Static permittivity, elastic constant C11, elastic constant C44 and refractive index of crystals with the half-Heusler structure

For 10 crystals with the half-Heusler structure, the table gives the static permittivity, elastic constant C11, elastic constant C44 and refractive index as calculated with PBEsol in VASP 6.6.1.

```json
[
  {"crystal": "TiCoP", "static relative permittivity": 28.11, "C11 (GPa)": 334.17, "C44 (GPa)": 119, "long-wavelength refractive index": 4.256},
  {"crystal": "NbFeAs", "static relative permittivity": 40.55, "C11 (GPa)": 356.45, "C44 (GPa)": 99, "long-wavelength refractive index": 4.782},
  {"crystal": "HfPdSi", "static relative permittivity": 21.06, "C11 (GPa)": 219.53, "C44 (GPa)": 84, "long-wavelength refractive index": 4.184},
  {"crystal": "ScNiAs", "static relative permittivity": 20.82, "C11 (GPa)": 222.03, "C44 (GPa)": 78, "long-wavelength refractive index": 4.174},
  {"crystal": "TiIrSb", "static relative permittivity": 25.75, "C11 (GPa)": 254.43, "C44 (GPa)": 73, "long-wavelength refractive index": 4.226},
  {"crystal": "ZrCoSb", "static relative permittivity": 27.06, "C11 (GPa)": 293.36, "C44 (GPa)": 72, "long-wavelength refractive index": 4.268},
  {"crystal": "LiMgN", "static relative permittivity": 10.19, "C11 (GPa)": 270.74, "C44 (GPa)": 66, "long-wavelength refractive index": 2.239},
  {"crystal": "HfNF", "static relative permittivity": 28.30, "C11 (GPa)": 480.84, "C44 (GPa)": 53, "long-wavelength refractive index": 2.463},
  {"crystal": "BaHF", "static relative permittivity": 9.06, "C11 (GPa)": 73.12, "C44 (GPa)": 26, "long-wavelength refractive index": 1.720},
  {"crystal": "NaSrP", "static relative permittivity": 10.11, "C11 (GPa)": 68.91, "C44 (GPa)": 16, "long-wavelength refractive index": 2.470}
]
```

In most cases, the crystal with the higher static permittivity also has the higher elastic constant C11. Compared with LiMgN, HfPdSi has a higher static permittivity (21.06 against 10.19) but a lower elastic constant C11 (219.53 GPa against 270.74 GPa), contrary to the trend. Although the static permittivity of LiMgN (10.19) is close to that of NaSrP (10.11), the two differ clearly in elastic constant C11, with 270.74 GPa and 68.91 GPa. The highest elastic constant C11 belongs to HfNF, with 480.84 GPa. At the other end, the elastic constant C11 of NaSrP is lowest, with 68.91 GPa.